The table below holds calculated values of mean nearest-neighbour distance and surface energy for 10 films with (001) faces that contain germanium. All of them come from PET-OMat-S runs in UPET.

| crystal | crystal structure | film | mean nearest-neighbour distance (Å) | surface energy (J/m²) |
|---|---|---|---|---|
| SiGeO4(001) | P-42_1m | 5.6 Å | 1.7041 | 0.75 |
| CoNiSiGe(001) | P2_1/m | 17.6 Å | 2.2954 | 1.42 |
| PtRuSiGe(001) | P2_1 | 9.9 Å | 2.3971 | 1.35 |
| CoIrSiGe(001) | P2_1 | 4.7 Å | 2.4117 | 1.14 |
| Pd2SiGe(001) | P2_1 | 16.1 Å | 2.4590 | 0.73 |
| MnGe(001) | P2_13 | 9.5 Å | 2.4655 | 1.26 |
| TiSiGe(001) | P2/c | 9.1 Å | 2.5405 | 1.52 |
| WGe2(001) | I4/mmm | 12.3 Å | 2.6884 | 1.30 |
| LaTiGe2(001) | Cmcm | 4.1 Å | 2.7119 | 1.14 |
| GeTe(001) | P4/nmm | 8.8 Å | 2.8035 | 0.12 |

TiSiGe(001) has the highest surface energy in the table, 1.52 J/m², and GeTe(001) the lowest, 0.12 J/m². Across these crystals, the mean nearest-neighbour distance does not follow the surface energy in any clear way.